### Crystals that contain ruthenium and their net spin moments per atom

Below are 10 crystals that contain ruthenium. The columns give their net spin moments per atom. These values come from PBE calculations in FLEUR. All structures had been relaxed with PBEsol before this step. The mean atomic mass is not a calculated result. It follows from the formula.

| crystal | structure | mean atomic mass (u) | net moment per atom (μB) |
|---|---|---|---|
| Ta4CoRuMo2 | R-3m | 134.46 | 0.147 |
| Co2Ni2Pt3Ru | P4mm | 115.20 | 0.489 |
| ScNbFeRu | P4mm | 73.69 | 0.039 |
| Ti2Nb2CoRu3 | Fmmm | 80.46 | 0.244 |
| Sr2NbRuO6 | P4/mbm | 46.52 | 0.110 |
| MnFeNi5Ru | Pmm2 | 63.16 | 0.933 |
| Ti2Nb2Co3Ru | Fmmm | 69.93 | 0.525 |
| Mn3RuS8 | R-3 | 43.53 | 0.251 |
| Co2NiRu | P3m1 | 69.41 | 0.797 |
| MnRuAs | P-62m | 76.98 | 1.322 |

The net spin moment per atom ranges from 0.039 μB to 1.322 μB. The low end is ScNbFeRu. The high end is MnRuAs. There is no clear trend of the mean atomic mass with the net spin moment per atom in this table. The mean net spin moment per atom is 0.835 μB for the 3 crystals that contain manganese. It is 0.336 μB for the others.